Here are 12 point defects in crystals that contain nitrogen. The columns show change in volume per atom and distance to the site's neighbours. These are calculated values. The method is PBE, and the program is VASP.

```
crystal,crystal structure,defect,change in volume (%),mean distance to neighbours (Å)
GaInN2,Pmn2_1,25% S,19.3,2.4653
B3PN2,Cm,"Ge-doped, cell of 36 atoms",4.3,1.8392
Al5GaAs2N4,P3m1,"Si-doped, cell of 48 atoms",3.5,2.2841
AlGa2N3,P3m1,16.7% Sn,3.2,2.1617
Al2GaN3,Cm,"Ge-doped, cell of 24 atoms",2.4,1.9865
ZrN,rock salt,12.5% C,1.0,2.2848
Ga5InN6,R3,"C-doped, cell of 24 atoms",0.8,2.0202
AlGaIn3N5,R3m,"Ge-doped, cell of 40 atoms",0.7,1.9789
ZrHf6N7,C2/m,7.14% C,0.5,2.2594
VWN2,P-6m2,5.56% O,0.3,2.1767
Sc3InN4,Fmmm,"O-doped, cell of 32 atoms",-0.2,2.3344
Al2PN,Cm,"O-doped, −2.25% biaxial strain in the (10-10) plane, cell of 32 atoms",-1.6,2.0283
```

The top value of the change in volume per atom belongs to GaInN2 with 25% S: 19.3 %. The bottom value belongs to O-doped Al2PN: -1.6 %. In this set, the change in volume per atom does not follow the distance to the site's neighbours in any clear way.